Computed with PBE+D2 (Quantum ESPRESSO): minimum direct gap and mean nearest-neighbour distance for 8 crystals that contain indium.

```
crystal    structure  minimum direct gap (eV)  mean nearest-neighbour distance (Å)
GaIn2AsP2       Imm2                     0.68                               2.4188
InCuO2      P6_3/mmc                     0.76                               1.9233
InAlN2           R3m                     0.83                               1.9579
Y2ScInN4       I-4m2                     0.83                               2.3197
Sr2InPO6       Fm-3m                     1.26                               1.9832
Sr2VInO6       Fm-3m                     1.74                               2.0894
ScAl2InN4      I-4m2                     2.08                               2.0397
InBrO           Pmmn                     2.19                               2.3140
```

Here the mean nearest-neighbour distance and the minimum direct gap look unrelated. Y2ScInN4 and InBrO have nearly the same mean nearest-neighbour distance (2.3197 Å, 2.3140 Å) but clearly different minimum direct gap: 0.83 eV vs 2.19 eV.